# Density of states near the Fermi level and Fermi velocity for a set of crystals that contain aluminium

FLEUR calculations at the PBE level gave the density of states near the Fermi level and Fermi velocity of 18 crystals that contain aluminium shown in the table. Values of the mean atomic mass follow from the composition and were not obtained from the calculations.

| crystal | mean atomic mass (u) | DOS within 0.2 eV of the Fermi level (states/eV per atom) | mean Fermi velocity (×10⁵ m/s) |
|---|---|---|---|
| MgAl (R-3m) | 26 | 0.42 | 11.98 |
| TiAl3 (Imm2) | 32 | 0.45 | 4.96 |
| Al3Co (P-3m1) | 35 | 0.54 | 4.27 |
| Al2Ni (Immm) | 38 | 0.27 | 7.79 |
| TiAl2Ni (Heusler) | 40 | 1.03 | 2.17 |
| AlNi (Pmmn) | 43 | 0.60 | 4.39 |
| AlCu (Cmmm) | 45 | 0.28 | 8.71 |
| Ti2AlCu (P3m1) | 47 | 0.60 | 2.58 |
| TiAlNiCu (P4mm) | 49 | 0.80 | 3.59 |
| Al2NiMo (Heusler) | 52 | 0.84 | 4.00 |
| VZn2Al (P4/mmm) | 52 | 0.35 | 4.33 |
| ZnAl2Pd (Heusler) | 56 | 0.50 | 7.37 |
| NbMn2Al (Heusler) | 57 | 0.77 | 2.26 |
| AlPd (CsCl type) | 67 | 0.32 | 10.43 |
| TiAl2W (I4/mmm) | 71 | 0.54 | 4.30 |
| AlAgRhRu (F-43m) | 85 | 1.22 | 2.82 |
| AlInTe2 (R-3m) | 99 | 0.18 | 6.84 |
| TaAlWMo (F-43m) | 122 | 1.09 | 3.44 |

The density of states near the Fermi level and the Fermi velocity tend to change in opposite directions: crystals with a higher density of states near the Fermi level mostly have a lower Fermi velocity. MgAl has a higher density of states near the Fermi level than AlInTe2 (0.42 states/eV per atom against 0.18 states/eV per atom), but its Fermi velocity is higher (11.98 ×10⁵ m/s against 6.84 ×10⁵ m/s). The density of states near the Fermi level ranges from 0.18 states/eV per atom for AlInTe2 to 1.22 states/eV per atom for AlAgRhRu.